This file holds net spin moments per atom for 16 crystals that contain manganese. The values come from PBE calculations run in Quantum ESPRESSO. Before these calculations, all structures had been relaxed with PBEsol. Mean atomic mass comes from the chemical formula, not from the calculations.

| crystal | structure | mean atomic mass (u) | net moment per atom (μB) |
|---|---|---|---|
| Mn3AlNi4 | Im-3m | 53 | 1.6 |
| MnPb | P2_13 | 131 | 1.6 |
| Mn4CoNiCu2Sb4 | I-42m | 79 | 1.4 |
| Mn3Fe3Ge2 | P-6m2 | 60 | 1.3 |
| Mn2CoCuGe2 | P-6m2 | 63 | 0.9 |
| MnFeCo2P2 | Pmn2_1 | 48 | 0.8 |
| MnFeRuBiO6 | R3 | 52 | 0.8 |
| MnCrAs2 | Pmc2_1 | 64 | 0.8 |
| MnFeCo2 | P4/mmm | 57 | 0.7 |
| Mn3Al5CdCu3 | P4mm | 50 | 0.6 |
| MnZn4Se5 | R3m | 71 | 0.5 |
| Ca2ZrMnBi4 | P-4m2 | 133 | 0.4 |
| Mn6NiPt | P4/mmm | 73 | 0.3 |
| Li2Nb3MnO8 | R3m | 34 | 0.1 |
| MgMnO3 | I4/mcm | 25 | 0.0 |
| MnCuSb | I-4m2 | 80 | 0.0 |

The mean atomic mass does not follow the net spin moment per atom in any clear way in these data. For the 3 crystals that contain oxygen, the net spin moment per atom averages 0.3 μB. For the remaining crystals it averages 0.8 μB.